## Point defects in crystals that contain silicon and their maximum shift of a host atom and outward shift of the neighbours

What we had here were 15 point defects in crystals that contain silicon, and for each of them we calculated the maximum shift of a host atom and outward shift of the neighbours with PET-OMAD-S, using UPET 0.3.1.

```
crystal,crystal structure,defect,max. shift of a host atom (Å),mean outward shift of neighbours (Å)
Al8Si3C3,Cm,"C vacancy (site 3 of 3), cell of 27 atoms",0.579,-0.04
Ti3IrSi4,Pm,"Si vacancy (site 4 of 4), cell of 31 atoms",0.158,-0.04
Si3GeSn2,P3m1,"Si-on-Ge antisite, cell of 24 atoms",0.038,-0.03
TiCoSi,P-62m,"Co vacancy, cell of 26 atoms",0.104,0.01
Si2GeSnC2,P3m1,"C vacancy (next to 4 Si), cell of 23 atoms",1.324,-0.25
Zr4HfTiSi4,P4/m,"Ti-on-Zr antisite, cell of 30 atoms",0.069,-0.05
TaW3Si8,I4/mmm,"Si vacancy (next to 5 Si, 2 Ta and 3 W), cell of 23 atoms",0.095,-0.01
WMo2Si6,C222,"Mo vacancy, cell of 35 atoms",0.105,-0.07
Si3GeC2,Pmm2,"Si vacancy (site 2 of 4), cell of 23 atoms",0.364,0.24
Si3Ge2C,Imm2,"Ge-on-C antisite, cell of 30 atoms",0.394,0.36
Si4GeC3,P-43m,"Si-on-C antisite, cell of 32 atoms",0.323,0.31
ZrHfTi2Si8,Cm,"Ti-on-Si antisite (site 2 of 6), cell of 24 atoms",0.186,0.03
ZrMoSi,Fmmm,"Mo vacancy, cell of 23 atoms",0.098,0.02
SiGe2Sn3,P3m1,"Si vacancy, cell of 23 atoms",1.909,-0.47
W5Si6Ge4,Cm,"Ge vacancy (site 2 of 4), cell of 29 atoms",0.180,-0.04
```

Between maximum shift of a host atom and outward shift of the neighbours we found no clear relation in this table. Looking down the maximum shift of a host atom column, the Si vacancy in SiGe2Sn3 came out on top with 1.909 Å, while the Si-on-Ge antisite in Si3GeSn2 was at the other end with 0.038 Å.